Calculations with PET-OMat-S in UPET gave the elastic constant C33, formation energy and minimum optical phonon frequency of 16 crystals of three elements, which the table reports.

| crystal | structure | C33 (GPa) | formation energy (eV/atom) | min. optical phonon at Γ (cm⁻¹) |
|---|---|---|---|---|
| Bi2SbS3 | P-3m1 | 54 | -0.048 | 27 |
| Ni8PI | P-4 | 160 | 0.093 | 30 |
| InAlSb2 | R3m | 82 | -0.111 | 36 |
| ZnIrP2 | R3m | 119 | -0.150 | 49 |
| CaMg2Bi2 | P-3m1 | 55 | -0.511 | 52 |
| NiCu2Ag | R-3m | 220 | 0.124 | 63 |
| Al3Ni12Hg | P4/mmm | 226 | -0.262 | 69 |
| Ca3Se2S | P-6m2 | 112 | -1.987 | 71 |
| ScGa5N6 | P-4m2 | 241 | -0.677 | 86 |
| ZrVN2 | P3m1 | 381 | -1.357 | 91 |
| ZrNbC2 | P-3m1 | 439 | -0.727 | 94 |
| Mn6SnBi | P-6m2 | 407 | 0.209 | 104 |
| NiCu2Pt | P4/mmm | 224 | -0.073 | 132 |
| TiTaCo6 | P4/mmm | 286 | -0.255 | 139 |
| CoMoSi4 | R-3m | 323 | -0.240 | 145 |
| ScInN2 | P-4m2 | 162 | -0.807 | 156 |

Across the table, the minimum optical phonon frequency mostly increases with the elastic constant C33. Compared with ScInN2, ZrVN2 has a higher elastic constant C33 (381 GPa against 162 GPa) but a minimum optical phonon frequency that is lower (91 cm⁻¹ against 156 cm⁻¹). This pair runs against the tendency. ZrNbC2 shows the highest elastic constant C33 in the table, 439 GPa. The lowest elastic constant C33, 54 GPa, belongs to Bi2SbS3.